## Lattice parameter c and band gap for crystals of space group Fmm2 that contain indium

The following 9 crystals of space group Fmm2 that contain indium are listed with their lattice parameter c and band gap, as calculated in the unnamed plane-wave code with r2SCAN.

| crystal | c (Å) | band gap (eV) |
|---|---|---|
| Li2La2GaIn11 | 18.03 | 0.0 |
| ZrHfIn3Au3 | 17.52 | 0.0 |
| Ba4Mg2In2SiGe3 | 16.00 | 0.0 |
| Ba4Mg2In2Si3Ge | 15.93 | 0.0 |
| YScAl2In4N8 | 12.84 | 1.1 |
| GaIn3Sb2As2 | 12.45 | 0.0 |
| GaIn3As2P2 | 11.78 | 0.7 |
| AlGaIn2As2P2 | 11.62 | 1.2 |
| Ga3InAs2P2 | 11.33 | 1.1 |

- The largest lattice parameter c belongs to Li2La2GaIn11, at 18.03 Å. The smallest belongs to Ga3InAs2P2, at 11.33 Å.
- In most cases, the larger the band gap, the smaller the lattice parameter c.
- Compare YScAl2In4N8 and GaIn3As2P2: band gap 1.1 eV against 0.7 eV, lattice parameter c 12.84 Å against 11.78 Å. Here the larger band gap comes with a lattice parameter c that is larger.